Calculated degree of spin polarisation near the Fermi level, net spin moment per atom and density of states near the Fermi level of crystals that contain germanium

Below are the degree of spin polarisation near the Fermi level, net spin moment per atom and density of states near the Fermi level for 11 crystals that contain germanium. I obtained every value from r2SCAN calculations run in VASP. The crystal structures used here had already been relaxed with PBE before I ran these calculations.

```
crystal      structure  degree of spin polarisation (%)  net moment per atom (μB)  DOS within 0.2 eV of the Fermi level (states/eV per atom)
MgCo4Ge          P-6m2                            68.55                      1.05                                                        1.0
AlCo4Ge          P-6m2                            66.48                      0.92                                                        0.9
Fe2SiGe           P2_1                            49.53                      0.67                                                        0.8
Co2Pd4SiGe2         Pm                            44.47                      0.22                                                        0.4
Sc2V2SiGe         P4mm                            27.61                      0.18                                                        0.6
GdV2Ge2         I4/mmm                            21.26                      1.39                                                        0.4
Co2SiGe         P4/mmm                            21.18                      0.36                                                        0.4
Gd2AgGe2        P4/mbm                            18.51                      2.90                                                        0.4
AlFe3Mo3Ge          Pm                             9.63                      0.89                                                        0.5
MnGaGe          P4/nmm                             7.28                      0.94                                                        0.5
Co2SiGe         P2_1/m                             2.77                      0.25                                                        0.3
```

I see no clear relation between net spin moment per atom and density of states near the Fermi level in this table. Among the crystals that contain silicon, 5 in all, the net spin moment per atom averages 0.34 μB, against 1.35 μB for the others. The net spin moment per atom ranges from 0.18 μB for Sc2V2SiGe to 2.90 μB for Gd2AgGe2.